# Table of maximum atomic spin moment and change in volume per atom for point defects in crystals that contain iron

The table holds maximum atomic spin moment and change in volume per atom for 16 point defects in crystals that contain iron. The values come from r2SCAN calculations run in VASP.

```
crystal     crystal structure                      defect  max. spin moment of an atom (μB)  change in volume (%)
MnFeNi                   P3m1                    11.1% Co                             3.501                 19.63
Fe11Si5                 Pm-3m                      20% Sb                             2.827                 10.53
Fe2As                  P4/nmm  Pt-doped, cell of 24 atoms                             3.023                  2.15
GaFe                CsCl type  Li-doped, cell of 32 atoms                             2.645                  1.71
KFeSe2                   C2/c  Ti-doped, cell of 32 atoms                             3.383                  1.45
AlFe3              Cu3Au type                    4.17% Pd                             2.607                  1.23
Fe3CoNiPt                P4mm                    16.7% Al                             3.211                  0.76
Fe6CoNi2Pd               P4mm                    8.33% Ga                             3.128                  0.56
LiLa2FeO6                 R-3  Mn-doped, cell of 40 atoms                             2.550                  0.22
Sr2FeClO3              P4/nmm                     8.33% N                             3.982                 −0.08
FeBO3                    R-3c  Mn-doped, cell of 40 atoms                             4.112                 −0.27
Fe2Pd3Pt3                P4mm                      25% Cu                             3.516                 −0.44
LaFe4Sb12                Im-3                      25% Co                             0.105                 −0.71
FeCO3                    R-3c                       25% B                             3.917                 −1.15
FeW3                    Fm-3m  Ni-doped, cell of 32 atoms                             2.454                 −1.33
Fe3Ni5Pt4                Pmmm                      25% Zn                             3.377                 −1.64
```

No clear link between change in volume per atom and maximum atomic spin moment appears here. The largest change in volume per atom in the table belongs to MnFeNi with 11.1% Co (19.63 %), the smallest to Fe3Ni5Pt4 with 25% Zn (−1.64 %).